Calculated minimum direct gaps for crystals that contain carbon

We ran HSE06+D3(BJ)-ATM calculations in the unnamed code for 6 crystals that contain carbon. The table shows the resulting minimum direct gaps. All calculations start from structures relaxed with PBEsol. Mean atomic masses were not calculated. They were taken from the formulas.

| crystal | minimum direct gap (eV) | mean atomic mass (u) |
|---|---|---|
| SnC2O6 (C2) | 5.223 | 26.53 |
| Si4GeC5 (R3m) | 3.651 | 24.50 |
| Si4SnC5 (R3m) | 2.955 | 29.11 |
| TiSiC2 (R3m) | 2.235 | 24.99 |
| HfSi4C5 (R3m) | 2.127 | 35.09 |
| HfSiC2 (R3m) | 2.058 | 57.65 |

The minimum direct gap ranges from 2.058 eV for HfSiC2 to 5.223 eV for SnC2O6. The minimum direct gap and the mean atomic mass tend to move in opposite directions. The tendency does not hold for SnC2O6 compared with Si4GeC5. SnC2O6 has the larger minimum direct gap, 5.223 eV against 3.651 eV. Its mean atomic mass of 26.53 u is still higher than the 24.50 u of Si4GeC5.